# Minimum direct gap and effective hole mass of crystals that contain arsenic: Calculated Values

Calculated with RPBE in GPAW, the minimum direct gap and effective hole mass of 6 crystals that contain arsenic are collected in the table below. No calculation enters the mean atomic mass, which the formula alone fixes.

| crystal | structure | mean atomic mass (u) | minimum direct gap (eV) | hole mass (mₑ) |
|---|---|---|---|---|
| Ga2AsP | R3m | 61 | 0.593 | 0.103 |
| Al2InSbAs2 | I-4m2 | 73 | 0.515 | 0.111 |
| Al3GaSb2As2 | Fmm2 | 68 | 0.536 | 0.129 |
| AlGa2As2P | Imm2 | 58 | 0.969 | 0.161 |
| Al3As2P | P3m1 | 44 | 1.968 | 0.267 |
| Al2AsP | R3m | 40 | 2.086 | 0.279 |

In most pairs, the crystal with the higher mean atomic mass has the smaller effective hole mass. The tendency fails for Al2InSbAs2 and Ga2AsP. Although Al2InSbAs2 has the higher mean atomic mass, 73 u against 61 u, its effective hole mass of 0.111 mₑ is larger than the 0.103 mₑ of Ga2AsP. The 3 crystals that contain gallium have a mean effective hole mass of 0.131 mₑ, the others one of 0.219 mₑ.

Not all of these crystals are necessarily makeable, and calculations like these cannot tell. Some exist only on paper.